## Band gaps of crystals that contain oxygen

Using CP2K with PBEsol, we computed the band gaps of 12 crystals that contain oxygen, and the table reports the results. All structures used here were relaxed beforehand with r2SCAN. Unlike the other columns, the mean atomic mass is fixed by the formula and was not calculated.

| crystal | band gap (eV) | mean atomic mass (u) |
|---|---|---|
| NaTiO2 (R-3m) | 0.000 | 25.7 |
| Zn2CdO3 (I4/mmm) | 0.000 | 48.5 |
| Ta2O5 (I4/mmm) | 1.587 | 63.1 |
| BaTi2SnO6 (P4/mmm) | 1.351 | 44.8 |
| BaZr2SnO6 (Pmm2) | 2.607 | 53.4 |
| TlW2BiO6 (Pmm2) | 0.000 | 87.7 |
| Ti3N2O3 (Cmcm) | 1.484 | 27.5 |
| TaVW2O8 (Cmm2) | 0.000 | 60.6 |
| HfVO4 (R-3m) | 0.000 | 48.9 |
| Sr3HfTi2O9 (P4/mmm) | 1.745 | 45.4 |
| WMoO6 (Cmm2) | 1.135 | 47.0 |
| CaSn2PbO6 (Pmm2) | 1.301 | 58.1 |

Within this table, the mean atomic mass and the band gap show no clear relation.